**Computed maximum atomic spin moment and maximum gap near the Fermi level for a set of chlorine vacancies**

This table contains 19 chlorine vacancies. For each, the maximum atomic spin moment and maximum gap near the Fermi level were calculated with PBE in VASP.

| crystal | crystal structure | defect | max. spin moment of an atom (μB) | max. gap near the Fermi level (eV) |
|---|---|---|---|---|
| K3Mn2Cl7 | I4/mmm | Cl vacancy (site 3 of 3), cell of 23 atoms | 4.276 | 1.119 |
| CoCl2 | – | Cl vacancy, sheet, cell of 35 atoms | 2.491 | 0.279 |
| Cs2CoNiCl6 | P-3m1 | Cl vacancy, cell of 29 atoms | 2.489 | 0.382 |
| Rb2TeCl6 | Fm-3m | Cl vacancy, cell of 35 atoms | 0.354 | 1.028 |
| CsRbCl2O6 | R3m | Cl vacancy (site 2 of 2), cell of 29 atoms | 0.338 | 2.562 |
| Rb2CaSnCl6 | R3 | Cl vacancy (site 1 of 2), cell of 29 atoms | 0.328 | 2.302 |
| KSn2Cl5 | I4/mcm | Cl vacancy (1-fold site), cell of 31 atoms | 0.263 | 1.766 |
| Li5CuCl6 | P3m1 | Cl vacancy (site 4 of 6), cell of 35 atoms | 0.134 | 1.094 |
| Au2BrCl | I4_1md | Cl vacancy, −2.4% biaxial strain in the (001) plane, cell of 31 atoms | 0.125 | 1.338 |
| CdCl2 | – | Cl vacancy, sheet, cell of 35 atoms | 0.072 | 2.736 |
| YClO | P4/nmm | Cl vacancy, cell of 23 atoms | 0.071 | 3.334 |
| Mg2PCl | P3m1 | Cl vacancy, cell of 35 atoms | 0.048 | 0.564 |
| MgCl2 | P4_2/mnm | Cl vacancy, −1% biaxial strain in the (001) plane, cell of 23 atoms | 0.045 | 3.004 |
| Ca3PCl3 | Pm-3m | Cl vacancy, cell of 27 atoms | 0.034 | 1.158 |
| KNaCl2 | P4/mmm | Cl vacancy (next to 4 K and 2 Na), cell of 31 atoms | 0.015 | 3.955 |
| Li6ZnCl8 | Fm-3m | Cl vacancy (6-fold site), cell of 29 atoms | 0.012 | 3.623 |
| KCl | rock salt | Cl vacancy, cell of 31 atoms | 0.010 | 4.104 |
| Na3ICl2 | P-3m1 | Cl vacancy, cell of 23 atoms | 0.010 | 1.770 |
| LiCl | rock salt | Cl vacancy, cell of 53 atoms | 0.008 | 3.973 |

Of all entries, the Cl vacancy in KCl has the largest maximum gap near the Fermi level (4.104 eV) and the Cl vacancy in CoCl2 the smallest maximum gap near the Fermi level (0.279 eV). Ordering the crystals by maximum atomic spin moment shows that the maximum gap near the Fermi level is generally smaller where the maximum atomic spin moment is larger. Compared with the Cl vacancy in Mg2PCl, the Cl vacancy in CsRbCl2O6 has a larger maximum atomic spin moment (0.338 μB against 0.048 μB) but a maximum gap near the Fermi level that is larger (2.562 eV against 0.564 eV). This pair runs against the tendency.